Density of states near the Fermi level and maximum shift of a host atom of point defects in crystals that contain tantalum

We collect here the density of states near the Fermi level and maximum shift of a host atom of 8 point defects in crystals that contain tantalum. Each value was computed with PBEsol using VASP 6.6.1.

```
crystal      crystal structure                                                            defect  DOS within 0.4 eV of the Fermi level (states/eV per atom)  max. shift of a host atom (Å)
TaNbC2                    R-3m                               Ta-on-Nb antisite, cell of 32 atoms                                                      0.333                           0.01
HfTa2C3                 I4/mmm                               Hf-on-Ta antisite, cell of 30 atoms                                                      0.278                           0.04
TaWMoSi6                    Cm  W-on-Si antisite (next to 2 Mo, 5 Si and 3 Ta), cell of 27 atoms                                                      0.250                           0.04
TaN                    WC type                                  H interstitial, cell of 37 atoms                                                      0.070                           0.06
Ta2AsP                    Imm2               Ta vacancy (next to 4 As and 2 P), cell of 35 atoms                                                      0.362                           0.10
TaNbCo4                  F-43m                               Nb-on-Co antisite, cell of 24 atoms                                                      1.336                           0.11
TaAl                    P4/mmm                                  N interstitial, cell of 33 atoms                                                      0.475                           0.18
Hf3Ti4TaSi8                 Pm                                 Ta interstitial, cell of 33 atoms                                                      0.422                           2.89
```

Where the maximum shift of a host atom is larger, the density of states near the Fermi level is usually higher as well. The trend does not hold for the H interstitial in TaN relative to the Ta-on-Nb antisite in TaNbC2. The maximum shift of a host atom is larger for the H interstitial in TaN (0.06 Å) than for the Ta-on-Nb antisite in TaNbC2 (0.01 Å). The density of states near the Fermi level of the H interstitial in TaN (0.070 states/eV per atom) is nonetheless lower than that of the Ta-on-Nb antisite in TaNbC2 (0.333 states/eV per atom). Across the table, the density of states near the Fermi level is highest for the Nb-on-Co antisite in TaNbCo4 and lowest for the H interstitial in TaN. The two values are 1.336 states/eV per atom and 0.070 states/eV per atom.